# Films that contain germanium: ionisation energy and electron affinity

All 11 films that contain germanium in the table were run through VASP with optB86b-vdW to obtain their ionisation energy and electron affinity. Structures were relaxed beforehand with PBEsol.

<table>
<tr><th>crystal</th><th>crystal structure</th><th>film</th><th>ionisation energy (eV)</th><th>electron affinity (eV)</th></tr>
<tr><td>GeSe2(110)</td><td>I-42d</td><td>8.2 Å</td><td>6.13</td><td>4.662</td></tr>
<tr><td>Ge2SiN4(010)</td><td>P2_1/m</td><td>7.6 Å</td><td>6.08</td><td>5.156</td></tr>
<tr><td>SnGeSiC(11-20)</td><td>R3m</td><td>3.7 Å</td><td>5.02</td><td>4.188</td></tr>
<tr><td>Ge2TeS(11-20)</td><td>R3m</td><td>6.0 Å</td><td>4.85</td><td>4.327</td></tr>
<tr><td>Ge2SnTe2Se(010)</td><td>Cm</td><td>6.3 Å</td><td>4.72</td><td>4.417</td></tr>
<tr><td>SiGeSn2(11-20)</td><td>R3m</td><td>8.6 Å, H-capped</td><td>4.69</td><td>3.699</td></tr>
<tr><td>SiGeSn(11-20)</td><td>P3m1</td><td>8.3 Å, H-capped</td><td>4.67</td><td>3.660</td></tr>
<tr><td>SiGe3(010)</td><td>Imm2</td><td>6.5 Å, H-capped</td><td>4.67</td><td>3.861</td></tr>
<tr><td>GeSnTe2(010)</td><td>Cm</td><td>8.6 Å</td><td>4.60</td><td>4.151</td></tr>
<tr><td>Si2Ge3Sn(100)</td><td>I-4m2</td><td>8.1 Å, H-capped</td><td>4.49</td><td>3.639</td></tr>
<tr><td>TiNiGe(110)</td><td>–</td><td>8 Å, Ge at the surface</td><td>4.26</td><td>4.218</td></tr>
</table>

Range of ionisation energy: from 4.26 eV for TiNiGe(110) up to 6.13 eV for GeSe2(110). There is a general tendency for a larger electron affinity to come with a higher ionisation energy. Compared with SiGeSn2(11-20), TiNiGe(110) has a larger electron affinity, 4.218 eV against 3.699 eV, and nevertheless a lower ionisation energy, 4.26 eV against 4.69 eV.